Results for crystals that contain thallium: effective electron mass and formation energy

The calculations used PBE+D3(BJ) as implemented in VASP. They were carried out for 8 crystals that contain thallium. The table gives the resulting effective electron mass and formation energy. Mean atomic masses come from the formulas alone. No calculation was needed for them.

```
crystal         structure  electron mass (mₑ)  mean atomic mass (u)  formation energy (eV/atom)
AlGaTl2Se3S          P3m1               0.071                    97                       −0.36
Al4Ga2Tl6Se9S3         Cm               0.086                    95                       −0.36
Al5GaTl6Se9S3        P31m               0.096                    93                       −0.37
Al2Tl2Se3S           P3m1               0.095                    91                       −0.40
Tl2O                 R-3m               0.149                   142                       −0.60
LuTlPI                R3m               0.587                   134                       −1.05
Na2Tl2Br2O         I4/mmm               0.609                    90                       −1.06
TlSbO2               P4mm               0.306                    90                       −1.07
```

Sorted by effective electron mass, the table starts with AlGaTl2Se3S at 0.071 mₑ. It ends with Na2Tl2Br2O at 0.609 mₑ. The effective electron mass and the formation energy tend to move in opposite directions. This holds for most entries. Al5GaTl6Se9S3 and Al2Tl2Se3S go against this tendency. Al5GaTl6Se9S3 has the larger effective electron mass, 0.096 mₑ against 0.095 mₑ. Yet its formation energy is higher, −0.37 eV/atom against −0.40 eV/atom. The mean effective electron mass is 0.087 mₑ for the 4 crystals that contain sulfur. For the rest it is 0.413 mₑ.